Using the unnamed code at the PBEsol level, we calculated the static permittivity, transverse speed of sound, bulk modulus and Young's modulus of 18 crystals that contain sodium. The results are tabulated below.

| crystal | static relative permittivity | transverse speed of sound (km/s) | bulk modulus (GPa) | Young's modulus (GPa) |
|---|---|---|---|---|
| Na2H6SeSO10 (P1) | 5.6 | 2.2 | 25.07 | 31 |
| NaTaO2 (P6_3/mmc) | 10.5 | 3.5 | 164.74 | 277 |
| Na2AlGaS4 (I-4) | 8.2 | 2.1 | 35.86 | 31 |
| Na6CdI8 (Fm-3m) | 7.3 | 1.4 | 14.24 | 20 |
| Na3TaSe3S (R3m) | 3.3 | 1.2 | 7.91 | 9 |
| NaYSeS (Cm) | 13.9 | 2.7 | 44.30 | 71 |
| K2Na3Br5 (I4/mmm) | 8.4 | 1.8 | 17.93 | 25 |
| NaAlS2 (I-42d) | 7.8 | 2.4 | 35.98 | 32 |
| NaLi3I4 (Pm-3m) | 18.3 | 1.8 | 20.89 | 32 |
| NaInS2 (I-42d) | 7.9 | 1.7 | 28.56 | 24 |
| ThNaCuS3 (Cmcm) | 14.7 | 1.9 | 38.23 | 47 |
| NaAgCl2 (Pmmm) | 9.1 | 1.7 | 37.37 | 31 |
| K2Na3Cl5 (I4/mmm) | 8.6 | 2.4 | 21.32 | 30 |
| NaLi2Sc3N3Cl3 (Cm) | 13.7 | 3.5 | 63.70 | 92 |
| NaAgCl2 (P4/mmm) | 9.7 | 1.8 | 40.51 | 35 |
| Na2GaInS4 (I-4) | 8.3 | 1.9 | 31.89 | 28 |
| Na3LiAgBr2Cl3 (Imm2) | 12.8 | 2.0 | 29.20 | 35 |
| KNaNb2O6 (R3m) | 60.6 | 2.5 | 142.96 | 81 |

Sorting the table by Young's modulus shows the static permittivity generally increasing as well, with some exceptions. The tendency does not hold for NaTaO2 and NaLi3I4. The Young's modulus is 277 GPa for NaTaO2 and 32 GPa for NaLi3I4, while the static permittivity is 10.5 and 18.3 respectively, so the static permittivity of NaTaO2 is lower. KNaNb2O6 tops the table for static permittivity with 60.6, while Na3TaSe3S comes last with 3.3. The 3 crystals that contain potassium have a mean static permittivity of 25.9, compared with 10.1 for the rest.